# Crystals of space group Pmc2_1 that contain arsenic compared by lattice parameter c, lattice parameter b, density and formation energy

Using UPET 0.3.1 with PET-OMat-S, we obtained the lattice parameter c, lattice parameter b, density and formation energy of 11 crystals of space group Pmc2_1 that contain arsenic, listed in the table below.

```
crystal	c (Å)	b (Å)	density (g/cm³)	formation energy (eV/atom)
GaNi2As	5.3150	5.8006	7.896	-0.32
AlGaAsN	5.8669	6.2732	4.654	-0.45
Ga2AsN	5.9264	6.3346	5.568	-0.21
Mo2AsP	5.9364	6.3751	7.944	-0.39
In2AsN	6.4566	6.9137	6.010	0.02
ZrAsP	6.6826	8.9436	6.029	-0.88
GaInAsP	6.7669	7.1593	4.822	-0.29
Al2SbAs	6.9237	7.3124	3.895	-0.29
GaInAs2	6.9308	7.3136	5.213	-0.27
Ga2SbAs	6.9467	7.3109	5.201	-0.21
GaInSbAs	7.2159	7.5931	5.303	-0.16
```

As the lattice parameter c grows, the lattice parameter b tends to grow with it, though not in every case. An exception appears between Ga2SbAs (lattice parameter c 6.9467 Å, lattice parameter b 7.3109 Å) and ZrAsP (lattice parameter c 6.6826 Å, lattice parameter b 8.9436 Å). The lattice parameter c is larger for Ga2SbAs, but its lattice parameter b is smaller. The lattice parameter b spans from 5.8006 Å for GaNi2As to 8.9436 Å for ZrAsP.